**The volume per atom, density and formation energy of crystals that contain aluminium**

The table below lists the volume per atom, density and formation energy of 9 crystals that contain aluminium, all calculated at the HSE06 level with VASP.

| crystal | structure | volume per atom (Å³) | density (g/cm³) | formation energy (eV/atom) |
|---|---|---|---|---|
| Al7GaP4N4 | P1 | 14.770 | 3.081 | -0.8157 |
| AlGa4In3As8 | Pm | 24.944 | 5.200 | -0.4212 |
| ZnAlAsSe | R3m | 22.939 | 4.457 | -0.7515 |
| Al4Sb3P | P-43m | 26.867 | 3.895 | -0.3435 |
| Sc2AlInN4 | P4mm | 11.017 | 5.421 | -1.2198 |
| AlGaAg2O4 | P-6m2 | 11.558 | 6.760 | -1.6820 |
| Al3GaRu2 | C2 | 13.678 | 7.138 | -0.8126 |
| AlGaAu2S4 | I-4 | 21.035 | 6.107 | -0.5678 |
| Al2Cu | antifluorite | 15.896 | 4.092 | -0.1662 |

Of the crystals in the table, Al4Sb3P has the largest volume per atom, at 26.867 Å³, and Sc2AlInN4 the smallest, at 11.017 Å³. There is a general tendency for the volume per atom to be larger in those crystals whose formation energy is higher. Compare Al2Cu with AlGa4In3As8: the formation energy is higher for Al2Cu (-0.1662 eV/atom, against -0.4212 eV/atom), whereas the volume per atom is smaller (15.896 Å³, against 24.944 Å³).